Table of calculated minimum direct gap, ionisation energy and electron affinity for films that contain tungsten

For 6 films that contain tungsten, the minimum direct gap, ionisation energy and electron affinity given in the table were obtained from PBE calculations performed with the unnamed code.

\begin{tabular}{lrrrrr}
\hline
crystal & crystal structure & film & minimum direct gap (eV) & ionisation energy (eV) & electron affinity (eV) \\
\hline
WO3(11-20) & P6/mmm & 12.4 Å & 1.1 & 7.011 & 6.29 \\
TiWO5(100) & Pmn2\_1 & 9.5 Å & 1.6 & 6.583 & 5.34 \\
In2WO6(001) & P4\_2/mnm & 4.8 Å & 1.0 & 5.191 & 4.25 \\
WPbO4(001) & I4\_1/a & 6.1 Å & 3.7 & 7.350 & 3.68 \\
MgWO4(010) & P2/c & 11.5 Å & 3.5 & 6.995 & 3.47 \\
HfWO4(100) & Pmn2\_1 & 6.1 Å & 0.3 & 3.655 & 3.39 \\
\hline
\end{tabular}

The minimum direct gap is largest for WPbO4(001) (3.7 eV) and smallest for HfWO4(100) (0.3 eV). Across the table, the minimum direct gap generally follows the ionisation energy: where the ionisation energy is higher, the minimum direct gap is usually larger too.

For WO3(11-20) and TiWO5(100) the tendency does not hold. With 7.011 eV, the ionisation energy of WO3(11-20) is higher than the 6.583 eV of TiWO5(100), yet its minimum direct gap, 1.1 eV, is smaller than 1.6 eV. The ionisation energy of WO3(11-20) (7.011 eV) is close to that of MgWO4(010) (6.995 eV), yet the two differ markedly in minimum direct gap, with 1.1 eV against 3.5 eV.